Effective hole mass, formation energy, effective electron mass and volume per atom of crystals that contain nitrogen from calculation

Collected here are the effective hole mass, formation energy, effective electron mass and volume per atom of 7 crystals that contain nitrogen. None of the values is taken from experiment, since each was obtained in an r2SCAN+D3(BJ)-ATM calculation with the unnamed code.

```
crystal          structure  hole mass (mₑ)  formation energy (eV/atom)  electron mass (mₑ)  volume per atom (Å³)
Sc3Al3In5BN12         P31m            0.86                       -0.89               0.205                 12.86
Sc3Al3GaIn4BN12         P3            0.76                       -0.95               0.219                 12.50
ScAlIn2N4               C2            0.72                       -0.79               0.231                 11.24
YSc2AlN4                Cm            0.50                       -1.85               0.303                 11.49
CaAlNO              Pmc2_1            1.21                       -2.26               0.387                 13.20
Sc2AlGaN4               Cm            0.45                       -1.47               0.427                 10.11
YAlGaN3                 Cc            1.23                       -1.36               0.620                 12.71
```

On the whole, the effective hole mass is larger where the volume per atom is larger, even if not every pair of crystals follows this pattern. One pair that departs from this trend is Sc3Al3In5BN12 and YAlGaN3. Although the volume per atom of Sc3Al3In5BN12 is larger (12.86 Å³ compared with 12.71 Å³), its effective hole mass of 0.86 mₑ is smaller than the 1.23 mₑ found for YAlGaN3. At the upper end of the volume per atom values stands CaAlNO with 13.20 Å³, and at the lower end stands Sc2AlGaN4 with 10.11 Å³.